Computed band gap, lattice parameter b and lattice parameter a for crystals of space group Pbam that contain oxygen

Using PBEsol in VASP, we calculated the band gap, lattice parameter b and lattice parameter a of 13 crystals of space group Pbam that contain oxygen, and the results are collected in the table below. The mean atomic mass is given by the formula of each crystal, not by the calculations.

\begin{tabular}{lrrrr}
\hline
crystal & band gap (eV) & b (Å) & mean atomic mass (u) & a (Å) \\
\hline
Pb3O4 & 0.900 & 9.9319 & 97.94 & 6.77 \\
BaTa2O6 & 2.861 & 10.4168 & 66.14 & 6.09 \\
Ba2PbO4 & 1.196 & 10.5756 & 77.98 & 6.47 \\
Ca2PbO4 & 1.540 & 9.7775 & 50.19 & 5.82 \\
Cd2PbO4 & 0.000 & 9.9755 & 70.86 & 5.69 \\
Ca2SnO4 & 2.845 & 9.6785 & 37.55 & 5.74 \\
Zn2SnO4 & 1.260 & 9.5749 & 44.78 & 5.19 \\
Mg2SiO4 & 4.557 & 8.7801 & 20.10 & 5.00 \\
Cd2SiO4 & 1.012 & 9.6316 & 45.27 & 5.42 \\
Cu2SnO4 & 0.000 & 9.9252 & 44.26 & 4.98 \\
V2O5 & 1.161 & 11.6762 & 25.98 & 5.15 \\
Sr2PbO4 & 1.468 & 10.0864 & 63.78 & 6.15 \\
Al2Ga2Bi2O9 & 2.639 & 8.2214 & 50.36 & 7.82 \\
\hline
\end{tabular}

The lattice parameter a spans the range from 4.98 Å for Cu2SnO4 to 7.82 Å for Al2Ga2Bi2O9. Where the mean atomic mass is higher, the lattice parameter a is usually larger as well. The trend is not without exceptions. The mean atomic mass of Cd2PbO4 is higher than that of Al2Ga2Bi2O9, 70.86 u compared with 50.36 u, but the lattice parameter a of Cd2PbO4 is smaller: 5.69 Å against 7.82 Å. Moving one element down its group, the lattice parameter a rises at every step: Ca2PbO4 5.82 Å, Sr2PbO4 6.15 Å, Ba2PbO4 6.47 Å.